# Calculated densities of states near the Fermi level for crystals of two elements

We calculated the densities of states near the Fermi level for 17 crystals of two elements, using r2SCAN+rVV10 in VASP 6.6.1, and collected the results in the table that follows. All crystal structures had been relaxed with PBE before these calculations were run. The mean atomic mass isn't a result of the calculations. It follows directly from the formula.

| crystal | structure | DOS within 0.2 eV of the Fermi level (states/eV per atom) | mean atomic mass (u) |
|---|---|---|---|
| Pt2Bi | P4/nmm | 0.454 | 199.71 |
| Pt3W4 | I4mm | 0.569 | 188.66 |
| Ta5W3 | Im-3m | 0.901 | 182.03 |
| VPt2 | Immm | 0.664 | 147.03 |
| ZrOs | CsCl type | 0.167 | 140.73 |
| Hf3N2 | R-3m | 0.261 | 112.70 |
| GeSn | R-3m | 0.163 | 95.67 |
| TaSi2 | Cmcm | 0.374 | 79.04 |
| ZrNi2 | cubic Laves | 0.922 | 69.54 |
| GaCo | CsCl type | 0.571 | 64.33 |
| V3Ga | Cmmm | 1.013 | 55.64 |
| Ni3S2 | R32 | 0.420 | 48.04 |
| NiSi | Pmmn | 0.268 | 43.39 |
| NiSi | P2_13 | 0.322 | 43.39 |
| Ge4O5 | I4/m | 0.206 | 41.17 |
| CuO | P4_2/mmc | 0.553 | 39.77 |
| Mg3N | P6_322 | 0.395 | 21.73 |

V3Ga comes out with the highest density of states near the Fermi level in the table, 1.013 states/eV per atom, while GeSn has the lowest, 0.163 states/eV per atom. Sorting by density of states near the Fermi level leaves the mean atomic masses scattered, so for this set there is no clear link between them.